**Computed band gap and effective hole mass of crystals of three elements**

This file holds band gap and effective hole mass for 6 crystals of three elements. The values come from LDA (VWN) calculations run in FLEUR. Structure relaxation was done with rVV10 prior to the calculations listed here.

| crystal | structure | band gap (eV) | hole mass (mₑ) |
|---|---|---|---|
| In2ICl | Amm2 | 1.0 | 0.3 |
| Sc2Ge2S5 | P-3m1 | 0.9 | 0.6 |
| GeSnS2 | Pmn2_1 | 0.8 | 0.4 |
| Sc2Ge2Se5 | P-3m1 | 0.8 | 0.7 |
| Mo2SeS3 | P3m1 | 0.7 | 0.8 |
| Hf3TiS8 | P-3m1 | 0.4 | 0.7 |

The band gap is largest for In2ICl and smallest for Hf3TiS8. The values are 1.0 eV and 0.4 eV. Crystals with a larger band gap mostly have a smaller effective hole mass. There are exceptions. One exception is Sc2Ge2S5. It has a larger band gap than GeSnS2 (0.9 eV against 0.8 eV), but its effective hole mass is larger (0.6 mₑ against 0.4 mₑ).